**Maximum atomic spin moment and gap between filled and empty levels of point defects in crystals that contain oxygen**

Listed below are 10 point defects in crystals that contain oxygen together with their maximum atomic spin moment and gap between filled and empty levels. All values were obtained from HSEsol calculations performed in the unnamed plane-wave code. Prior to these calculations, all structures had been relaxed using r2SCAN.

| crystal | crystal structure | defect | max. spin moment of an atom (μB) | gap between filled and empty levels (eV) |
|---|---|---|---|---|
| CaSeO4 | I4_1/a | Se vacancy, cell of 23 atoms | 0.370 | 2.50 |
| MnHO2 | P2_1/c | N-doped, cell of 32 atoms | 3.303 | 1.94 |
| Si2GeO6 | C2 | Cu interstitial, cell of 37 atoms | 0.250 | 1.87 |
| ScInSi2O7 | C2 | Si vacancy, cell of 32 atoms | 1.026 | 1.76 |
| K2CO3 | C2/c | 8.33% B | 0.230 | 1.56 |
| Sc2AlGaO6 | R3 | Sn-doped, cell of 40 atoms | 0.164 | 1.20 |
| CrReO4 | P-43m | 6.25% N | 3.244 | 0.40 |
| K2WO4 | C2/m | K vacancy (site 2 of 2), cell of 27 atoms | 0.267 | 0.05 |
| Li2TaNbO6 | R3 | Nb vacancy, cell of 39 atoms | 0.988 | 0.00 |
| Mg2HfGeO6 | R3 | Ge vacancy, cell of 39 atoms | 0.675 | 0.00 |

N-doped MnHO2 and CrReO4 with 6.25% N differ little in the maximum atomic spin moment, at 3.303 μB and 3.244 μB, but their gap between filled and empty levels, 1.94 eV and 0.40 eV, is distinctly different. The values of the maximum atomic spin moment and of the gap between filled and empty levels appear unrelated across these crystals.